The table lists transverse speed of sound, mean nearest-neighbour distance and elastic constant C12 for 13 crystals that contain selenium. We compute every value with PET-OMat-S, running UPET.

| crystal | structure | transverse speed of sound (km/s) | mean nearest-neighbour distance (Å) | C12 (GPa) |
|---|---|---|---|---|
| Ni2SeS | R3m | 2.77 | 2.291 | 63.40 |
| BeSnSe2 | R-3m | 1.59 | 2.650 | 55.20 |
| CuHgSeS | P3m1 | 1.39 | 2.416 | 47.76 |
| MnCuAgSnSe4 | I-4 | 1.72 | 2.495 | 46.15 |
| PdSe | P4_2/mmc | 1.35 | 2.468 | 39.04 |
| Ba2CuWSe6 | I4/m | 1.38 | 2.680 | 37.13 |
| ZnTlAsSe | R3m | 1.81 | 2.557 | 31.51 |
| Mn5HgTe4Se2 | P3m1 | 1.44 | 2.664 | 28.62 |
| CdPbTeSe | P3m1 | 0.76 | 2.856 | 26.92 |
| Pb6SeS5 | P-3m1 | 1.86 | 3.013 | 25.42 |
| Pb5TeSe4 | R-3m | 1.66 | 3.132 | 24.70 |
| MgHg4Se5 | I-4m2 | 1.49 | 2.680 | 22.74 |
| GeSe | rock salt | 2.39 | 2.835 | 4.37 |

If we scan the elastic constant C12 column, Ni2SeS comes out on top and GeSe ends up at the bottom. When the elastic constant C12 goes up, the mean nearest-neighbour distance mostly goes down. Not every pair follows it. BeSnSe2 has an elastic constant C12 of 55.20 GPa and PdSe one of 39.04 GPa, but the mean nearest-neighbour distance of BeSnSe2 is 2.650 Å, which is larger than the 2.468 Å of PdSe. Now look at CdPbTeSe and MgHg4Se5, which give another exception. The elastic constant C12 of CdPbTeSe is higher (26.92 GPa versus 22.74 GPa), but its mean nearest-neighbour distance comes out larger than that of MgHg4Se5 (2.856 Å versus 2.680 Å). If we split the table, the 3 crystals that contain sulfur average 45.53 GPa in elastic constant C12, while the rest average 31.64 GPa.

A calculation like this does not settle whether all these crystals can be made. Some of them exist only on paper.